We calculated the change in volume per atom and distance to the site's neighbours of 12 indium-doped crystals with PET-OMat-S in UPET 0.3.1 and give the results in the table.

```
crystal   crystal structure                                                                defect  change in volume (%)  mean distance to neighbours (Å)
Sn                   I4/mmm                                            In-doped, cell of 32 atoms                 0.046                            3.559
Ag4SnBi               F-43m                                            In-doped, cell of 24 atoms                -0.716                            3.358
ZnTe               wurtzite                                            In-doped, cell of 36 atoms                 1.603                            2.841
Ge                      R-3                                            In-doped, cell of 32 atoms                 1.419                            2.754
Sr3V2O8                R-3m                                            In-doped, cell of 26 atoms                -1.147                            2.747
SiGe                     Cm                                            In-doped, cell of 30 atoms                 2.046                            2.598
Si5Ge3                  R3m                                            In-doped, cell of 48 atoms                 0.942                            2.583
Zn2SeS                 P3m1                                            In-doped, cell of 36 atoms                 1.595                            2.580
MgZnO2                 R-3m  In-doped, −1.6% biaxial strain in the (0001) plane, cell of 28 atoms                 2.729                            2.217
SnO2               P4_2/mnm                                            In-doped, cell of 24 atoms                 1.462                            2.165
BaTiO3             P6_3/mmc                                            In-doped, cell of 30 atoms                 3.653                            2.160
K2RuMoO6             P4/mmm                                            In-doped, cell of 40 atoms                 5.368                            2.152
```

Of the crystals in the table, In-doped K2RuMoO6 has the largest change in volume per atom, 5.368 %, and In-doped Sr3V2O8 the smallest, -1.147 %. The change in volume per atom and the distance to the site's neighbours tend to run against each other. A larger change in volume per atom usually comes with a smaller distance to the site's neighbours. Compare In-doped ZnTe and In-doped Si5Ge3: the change in volume per atom is 1.603 % for In-doped ZnTe and 0.942 % for In-doped Si5Ge3, while the distance to the site's neighbours is 2.841 Å and 2.583 Å. So here the larger change in volume per atom goes with the larger distance to the site's neighbours. Averaged over the 3 crystals that contain tin, the change in volume per atom is 0.264 %. Over the rest it is 2.023 %.